# Change in volume per atom and substitution energy for a set of point defects in crystals that contain carbon

The table below lists the change in volume per atom and substitution energy of 9 point defects in crystals that contain carbon, calculated with MACE-MPA-0 in MACE 0.3.16.

\begin{tabular}{lrrrr}
\hline
crystal & crystal structure & defect & change in volume (\%) & substitution energy (eV) \\
\hline
Hf2CO & R-3m & Nb-doped, cell of 28 atoms & -0.363 & 1.31 \\
TaNbC2 & R-3m & P-doped, cell of 28 atoms & 2.521 & 0.72 \\
Hf2Mo2C3 & R3m & Fe-doped, cell of 28 atoms & -1.056 & 0.89 \\
TiTaC2 & P4/mmm & Hf-doped, cell of 32 atoms & 1.358 & -0.11 \\
NbAlWC & P6\_3mc & Pb-doped, cell of 32 atoms & 1.766 & 1.53 \\
GaMo2C & P6\_3/mmc & W-doped, cell of 32 atoms & -0.104 & 0.39 \\
Ta2GaC & P6\_3/mmc & V-doped, cell of 32 atoms & -1.050 & 0.03 \\
SnC & P6\_3mc & N-doped, cell of 48 atoms & 0.056 & -1.05 \\
Y3TlC & Pm-3m & Ge-doped, cell of 40 atoms & -0.617 & -0.32 \\
\hline
\end{tabular}

Of all entries, N-doped SnC has the lowest substitution energy at -1.05 eV, and Pb-doped NbAlWC the highest at 1.53 eV. The change in volume per atom does not follow the substitution energy in any clear way here.

The energies listed are for neutral defects, where atoms are exchanged with the pure elements.